The table below lists the mean nearest-neighbour distance, degree of spin polarisation near the Fermi level and net spin moment per atom of 8 crystals of the Cu3Au type, all calculated with optB88-vdW in SIESTA.

```
crystal  mean nearest-neighbour distance (Å)  degree of spin polarisation (%)  net moment per atom (μB)
CrPt3                                  2.772                            55.10                      0.69
CoPt3                                  2.752                            47.14                      0.69
FePt3                                  2.773                            44.00                      1.04
MnPt3                                  2.783                            18.22                      1.05
FePd3                                  2.749                            52.90                      1.07
MnNi3                                  2.504                             6.73                      1.15
FeNi3                                  2.503                            59.94                      1.18
FeCo3                                  2.499                            64.52                      1.82
```

Among the entries, MnPt3 has the largest mean nearest-neighbour distance at 2.783 Å, while FeCo3 has the smallest, at 2.499 Å. The mean nearest-neighbour distance and the net spin moment per atom tend to move in opposite directions: where the mean nearest-neighbour distance is larger, the net spin moment per atom is mostly smaller.

This is not without exceptions. MnPt3, whose mean nearest-neighbour distance of 2.783 Å is larger than that of CoPt3 (2.752 Å), has a net spin moment per atom of 1.05 μB, which is larger than the 0.69 μB of CoPt3. The mean nearest-neighbour distance increases step by step along the series FeNi3 2.503 Å, FePd3 2.749 Å, FePt3 2.773 Å.